**Table of distance to the site's neighbours, substitution energy and change in volume per atom for point defects in crystals that contain gallium**

For 9 point defects in crystals that contain gallium, the table gives the distance to the site's neighbours, substitution energy and change in volume per atom as calculated with PBEsol in VASP.

```
crystal      crystal structure                      defect  mean distance to neighbours (Å)  substitution energy (eV)  change in volume (%)
Ga2SbAs                    R3m  Hg-doped, cell of 28 atoms                             2.66                       0.7                 0.902
AlGaIn2N4                  I-4  Ti-doped, cell of 32 atoms                             1.97                      −2.1                −0.820
AlGaAsN                   P3m1  Fe-doped, cell of 32 atoms                             2.22                       0.3                −2.733
Al2Ga2SbAs3               Pmm2  Te-doped, cell of 32 atoms                             2.71                       0.3                 0.839
GaInAs2                  P-4m2  Zn-doped, cell of 32 atoms                             2.45                       0.3                −0.510
AlGaSbAs                  Pmm2  Pb-doped, cell of 32 atoms                             2.83                       1.2                 2.445
GaPd5As                 P4/mmm  Ge-doped, cell of 28 atoms                             2.75                       0.6                 0.180
Ga3InO6                     R3  Sc-doped, cell of 40 atoms                             2.12                      −4.9                −0.542
Ga2InP3                   P3m1  Si-doped, cell of 24 atoms                             2.31                       1.2                −0.231
```

The change in volume per atom and the substitution energy tend to rise together. Compare Te-doped Al2Ga2SbAs3 with Si-doped Ga2InP3: the change in volume per atom is 0.839 % and −0.231 %, so Te-doped Al2Ga2SbAs3 has the larger change in volume per atom. The substitution energy of Te-doped Al2Ga2SbAs3 (0.3 eV) is nevertheless lower than that of Si-doped Ga2InP3 (1.2 eV). The defects considered carry no charge, and the reference for exchanged atoms is the pure elements.